Using VASP with AM05, the formation energy and mean nearest-neighbour distance were computed for 13 crystals that contain lithium. The table below summarises the results.

```
crystal      structure  formation energy (eV/atom)  mean nearest-neighbour distance (Å)
KLi2Sb         Heusler                      -0.471                               3.1021
LiGePb        P6_3/mmc                      -0.031                               2.9443
Li3Sb           P4/mmm                      -0.435                               2.9357
Li4GaIn2Bi        R-3m                      -0.280                               2.8227
Li7Pb2            Cmmm                      -0.286                               2.8037
Li7Sn2            Cmmm                      -0.360                               2.7429
Li4GaIn2As        R-3m                      -0.304                               2.7324
Li7Ge2            Cmmm                      -0.299                               2.6006
Li6SbAs           Amm2                      -0.627                               2.5899
LiCu         CsCl type                       0.112                               2.5243
LiInSeS     I2_12_12_1                      -0.868                               2.4850
LiGaNi3Cu3        Amm2                      -0.115                               2.4723
Li2GeC        P6_3/mmc                       0.791                               2.2813
```

No clear relation between the mean nearest-neighbour distance and the formation energy was apparent in this table. No crystal in the table exceeded KLi2Sb in mean nearest-neighbour distance (3.1021 Å), and none fell below Li2GeC (2.2813 Å).